The table that follows gives calculated values of minimum optical phonon frequency and mean nearest-neighbour distance for 12 crystals of space group R3m. All calculations were run in SIESTA 5.4.2 with AM05.

```
crystal     min. optical phonon at Γ (cm⁻¹)  mean nearest-neighbour distance (Å)
NaBiSeS                                88.6                               2.9021
SrZrAg2Sn2                             59.6                               2.8097
KLaBrN                                 71.4                               2.7911
AlCuTe2                                42.0                               2.5775
ZnHgSe2                                20.0                               2.5019
Mg2Zn3Se5                              27.3                               2.4990
Si3Sn                                  75.3                               2.4235
ZnSnN2                                 85.2                               2.0486
MgZnO2                                106.6                               1.9782
Ga2O3                                 120.2                               1.9565
MgGeN2                                147.1                               1.8921
ZnGeN2                                115.6                               1.8835
```

Broadly speaking, minimum optical phonon frequency and mean nearest-neighbour distance move in opposite directions: the crystals whose minimum optical phonon frequency is higher mostly show a smaller mean nearest-neighbour distance. Counter to this trend, the minimum optical phonon frequency of NaBiSeS (88.6 cm⁻¹) is higher than that of Mg2Zn3Se5 (27.3 cm⁻¹), and yet the mean nearest-neighbour distance of NaBiSeS (2.9021 Å) is larger than that of Mg2Zn3Se5 (2.4990 Å). In the case of SrZrAg2Sn2 and ZnHgSe2, the trend fails as well. With 59.6 cm⁻¹, the minimum optical phonon frequency of SrZrAg2Sn2 is higher than that of ZnHgSe2 (20.0 cm⁻¹), whereas the mean nearest-neighbour distance of SrZrAg2Sn2, at 2.8097 Å, is larger than the 2.5019 Å of ZnHgSe2. At the upper end of the mean nearest-neighbour distance values stands NaBiSeS with 2.9021 Å. The lower end is held by ZnGeN2, with 1.8835 Å.